The table covers 7 crystals that contain zinc. Its columns give the effective electron mass, mean nearest-neighbour distance and minimum direct gap. Every value comes from a calculation with PBE+D3(BJ) in GPAW.

| crystal | electron mass (mₑ) | mean nearest-neighbour distance (Å) | minimum direct gap (eV) |
|---|---|---|---|
| ZnCd2SnO4 (Pmm2) | 0.70 | 2.07 | 1.56 |
| MgZn2Te3 (P6_3mc) | 0.11 | 2.66 | 1.45 |
| ZnCd2I6 (P-3m1) | 0.43 | 2.95 | 1.97 |
| ZnCdHgS3 (P3m1) | 0.08 | 2.43 | 0.56 |
| ZnSnS3 (R-3) | 0.13 | 2.33 | 1.27 |
| Zn2HgTe3 (P6_3mc) | 0.04 | 2.67 | 0.35 |
| Zn3TeSeS (P3m1) | 0.11 | 2.42 | 0.44 |

The effective electron mass ranges from 0.04 mₑ for Zn2HgTe3 to 0.70 mₑ for ZnCd2SnO4. The effective electron mass tends to follow the minimum direct gap. It is mostly larger where the minimum direct gap is larger. MgZn2Te3 is an exception. Its minimum direct gap is larger than that of ZnSnS3, 1.45 eV against 1.27 eV. Yet its effective electron mass is smaller, 0.11 mₑ against 0.13 mₑ.